## Computed values for crystals that contain sulfur: maximum zone-centre phonon frequency without LO shift and birefringence

The maximum zone-centre phonon frequency without LO shift and birefringence of 12 crystals that contain sulfur are shown below. They were computed with the unnamed code at the r2SCAN level. Unlike the other values, the mean atomic mass follows directly from the formula. These calculations do not tell whether each crystal can be made. Some are known only on paper.

\begin{tabular}{lrrrr}
\hline
crystal & structure & mean atomic mass (u) & max. phonon at Γ, no LO shift (cm⁻¹) & birefringence, extraordinary less ordinary index \\
\hline
SrS & rock salt & 59.84 & 185 & 0.000 \\
RbLaS2 & R-3m & 72.12 & 243 & -0.235 \\
Cd4SeS3 & P-43m & 78.10 & 276 & 0.000 \\
KLuS2 & R-3m & 69.55 & 286 & -0.257 \\
Zn2SeS & R3m & 60.45 & 333 & 0.009 \\
MgCd3S4 & I-42m & 61.22 & 340 & -0.003 \\
ZnS & P6\_3mc & 48.72 & 342 & 0.006 \\
LiGaS2 & I-42d & 35.20 & 380 & 0.063 \\
Mg4CdSe2S3 & R3m & 46.38 & 395 & -0.002 \\
Be2AlCuS4 & I-42m & 29.60 & 566 & 0.015 \\
Zn3Be2SeS4 & R3m & 42.14 & 625 & 0.028 \\
LiCSN & R3m & 16.25 & 2211 & 0.321 \\
\hline
\end{tabular}

Crystals with a higher birefringence mostly have a lower mean atomic mass. Zn2SeS goes against this tendency when set beside Mg4CdSe2S3. Its birefringence is higher (0.009 against -0.002). Its mean atomic mass is higher (60.45 u against 46.38 u). The birefringence of LiCSN is 0.321. This is the highest value in the table. The birefringence of KLuS2 is the lowest, at -0.257.